Gallium vacancies, calculated maximum gap near the Fermi level, outward shift of the neighbours, maximum atomic spin moment and maximum shift of a host atom

Given below: maximum gap near the Fermi level, outward shift of the neighbours, maximum atomic spin moment and maximum shift of a host atom of 17 gallium vacancies. All values were calculated with PBEsol, using VASP 6.6.1.

| crystal | crystal structure | defect | max. gap near the Fermi level (eV) | mean outward shift of neighbours (Å) | max. spin moment of an atom (μB) | max. shift of a host atom (Å) |
|---|---|---|---|---|---|---|
| Ga2O3 | C2/m | Ga vacancy (4-fold site), cell of 29 atoms | 2.0 | 0.05 | 0.59 | 0.1 |
| ScGa3O6 | Cm | Ga vacancy (site 2 of 3), cell of 29 atoms | 2.3 | 0.20 | 0.53 | 0.3 |
| MgGa2O4 | Imma | Ga vacancy (4-fold site), cell of 27 atoms | 2.1 | 0.19 | 0.53 | 0.2 |
| GaAlN2 | Cm | Ga vacancy (site 3 of 3), cell of 35 atoms | 2.2 | 0.16 | 0.43 | 0.2 |
| Ga5InN6 | Cm | Ga vacancy (site 5 of 5), cell of 35 atoms | 0.8 | 0.20 | 0.43 | 0.3 |
| MgZnGa4O8 | F-43m | Ga vacancy, cell of 27 atoms | 2.3 | 0.19 | 0.39 | 0.2 |
| MgScGaO4 | Imma | Ga vacancy, cell of 27 atoms | 2.9 | 0.28 | 0.39 | 0.3 |
| Al3GaO6 | R3 | Ga vacancy, cell of 39 atoms | 4.5 | 0.13 | 0.39 | 0.2 |
| AlGaO3 | R-3 | Ga vacancy, cell of 39 atoms | 3.9 | 0.13 | 0.38 | 0.2 |
| Sc2GaInO6 | R3 | Ga vacancy, cell of 39 atoms | 3.2 | 0.24 | 0.38 | 0.3 |
| MgAlGaO4 | Imma | Ga vacancy, cell of 27 atoms | 3.5 | 0.17 | 0.37 | 0.2 |
| ScGa2InO6 | R3 | Ga vacancy (site 2 of 2), cell of 39 atoms | 2.8 | 0.20 | 0.35 | 0.3 |
| Ga3InO6 | R3 | Ga vacancy (site 2 of 3), cell of 39 atoms | 2.2 | 0.17 | 0.32 | 0.2 |
| ScGaIn2O6 | R3 | Ga vacancy, cell of 39 atoms | 2.4 | 0.21 | 0.28 | 0.3 |
| ScGaCu2O4 | P-3m1 | Ga vacancy, cell of 31 atoms | 1.7 | 0.18 | 0.22 | 0.2 |
| GaInCu2O4 | P-3m1 | Ga vacancy, cell of 31 atoms | 0.3 | 0.20 | 0.22 | 0.2 |
| AlGa2AsP2 | Imm2 | Ga vacancy (next to 4 P), cell of 29 atoms | 1.2 | −0.16 | 0.08 | 0.2 |

Sorting by maximum atomic spin moment gives no clear order in the maximum gap near the Fermi level. The Ga vacancy in Ga2O3 has the largest maximum atomic spin moment in the table, 0.59 μB, and the Ga vacancy in AlGa2AsP2 the smallest, 0.08 μB.